# Calculated mean nearest-neighbour distance, surface energy and band gap for films that contain arsenic

For 9 films that contain arsenic, we calculated the mean nearest-neighbour distance, surface energy and band gap with PBEsol, running VASP. Here is what came out.

| crystal | crystal structure | film | mean nearest-neighbour distance (Å) | surface energy (J/m²) | band gap (eV) |
|---|---|---|---|---|---|
| Sr3As4(010) | Fdd2 | 13.3 Å | 2.76 | 0.553 | 0.63 |
| In2SbAs(11-20) | P3m1 | 6.7 Å | 2.67 | 0.426 | 0.68 |
| TaAs(110) | I4_1md | 6.1 Å | 2.56 | 2.147 | 0.00 |
| GaInAs2(11-20) | R3m | 6.2 Å | 2.49 | 0.607 | 0.27 |
| Al3SbAs2(100) | Imm2 | 10.3 Å | 2.48 | 0.713 | 0.60 |
| Al5AsP4(100) | I-4 | 4.4 Å | 2.32 | 1.236 | 0.16 |
| Fe2Ni2AsP(11-20) | R-3m | 7.4 Å | 2.22 | 1.506 | 0.00 |
| Ni2AsP(11-20) | P-6m2 | 3.5 Å | 2.22 | 0.824 | 0.00 |
| AlGa2As2N(100) | I-4m2 | 7.5 Å | 2.18 | 0.621 | 0.00 |

None of the other crystals reaches the mean nearest-neighbour distance of Sr3As4(010), which is 2.76 Å, and none goes below that of AlGa2As2N(100), which is 2.18 Å. On the whole, the band gap follows the mean nearest-neighbour distance upward, although some crystals may not fit the trend.

TaAs(110) and Al5AsP4(100) go against this. The mean nearest-neighbour distance of TaAs(110) is larger (2.56 Å versus 2.32 Å), but its band gap, 0.00 eV, is smaller than the 0.16 eV of Al5AsP4(100). With a mean nearest-neighbour distance of 2.49 Å for GaInAs2(11-20) and 2.48 Å for Al3SbAs2(100), the two are close, yet the band gap is 0.27 eV for GaInAs2(11-20) and 0.60 eV for Al3SbAs2(100).